Let me start with what is in the table: 8 crystals of space group P3m1 and their shear modulus and transverse speed of sound, each value from a MACE 0.3.16 calculation with MACE-MPA-0.

| crystal | shear modulus (GPa) | transverse speed of sound (km/s) |
|---|---|---|
| Al4Ga2As5P | 34 | 2.96 |
| NdMn6Si3Ge3 | 82 | 3.44 |
| NiSiN2 | 53 | 3.34 |
| CoNi2Cu | 75 | 2.90 |
| Mg3HgSe2S2 | 17 | 2.11 |
| AlIn3As3N | 26 | 2.22 |
| CuAgSnBi | 16 | 1.33 |
| YAl3Ga2N6 | 120 | 4.67 |

On the whole, shear modulus and transverse speed of sound go up together, in the sense that crystals whose shear modulus is higher mostly have a higher transverse speed of sound. Take CoNi2Cu and Al4Ga2As5P, though. The shear modulus of CoNi2Cu is higher, 75 GPa to 34 GPa, but its transverse speed of sound, at 2.90 km/s, is lower than the 2.96 km/s of Al4Ga2As5P.

If we take just the 3 crystals that contain nitrogen, their transverse speed of sound averages 3.41 km/s, against 2.55 km/s for the other crystals. Of all the crystals here, YAl3Ga2N6 gives the highest transverse speed of sound, 4.67 km/s, and CuAgSnBi the lowest transverse speed of sound, 1.33 km/s.